**Computed change in volume per atom and distance to the site's neighbours for a set of point defects in crystals that contain tin**

The following table contains calculated change in volume per atom and distance to the site's neighbours for 19 point defects in crystals that contain tin. All calculations used r2SCAN and were run in the unnamed plane-wave code.

```
crystal     crystal structure                      defect  change in volume (%)  mean distance to neighbours (Å)
Si7SnC8                 F-43m                    12.5% As                  9.24                           2.2616
AuSn                NiAs type   Y-doped, cell of 32 atoms                  2.34                           3.0402
Sr2SnO4                  Cmce  Pb-doped, cell of 28 atoms                  2.22                           2.1454
Si7Sn5                     Cm                    7.14% As                  0.65                           2.6883
Si6Ge3Sn                 Imm2  Ga-doped, cell of 30 atoms                  0.48                           2.4161
CdSnTe3                   R3m                      25% Sb                  0.07                           3.0888
Y2Al3SiSn                  Cm  Sb-doped, cell of 28 atoms                  0.00                           2.9800
MnPtSn           half-Heusler  Zn-doped, cell of 24 atoms                 -0.07                           2.6721
NiAuSn6Bi2                 C2                    5.56% In                 -0.08                           3.0568
SnTe                rock salt  Cl-doped, cell of 32 atoms                 -0.24                           3.2094
HfGe2Sn                   R3m                    7.14% As                 -0.26                           2.6621
GeSn                     P3m1  In-doped, cell of 24 atoms                 -0.57                           2.7155
Si7Ge4Sn                   Cm                     7.14% P                 -0.61                           2.3842
IrSnSe                 P2_1/c  As-doped, cell of 36 atoms                 -0.70                           2.5668
Cu2ZnSnSe4                I-4                    12.5% Cr                 -0.93                           2.4142
Si4Sn                     R3m  Co-doped, cell of 40 atoms                 -1.28                           2.2439
CdSnAs2                 I-42d  Zn-doped, cell of 32 atoms                 -1.37                           2.5198
ThPtSn           half-Heusler  Hf-doped, cell of 24 atoms                 -2.27                           2.7523
SiGe4Sn3                P-43m   B-doped, cell of 32 atoms                 -4.41                           2.1559
```

The change in volume per atom ranges from -4.41 % for B-doped SiGe4Sn3 to 9.24 % for Si7SnC8 with 12.5% As. Within this set, the distance to the site's neighbours shows no systematic dependence on the change in volume per atom.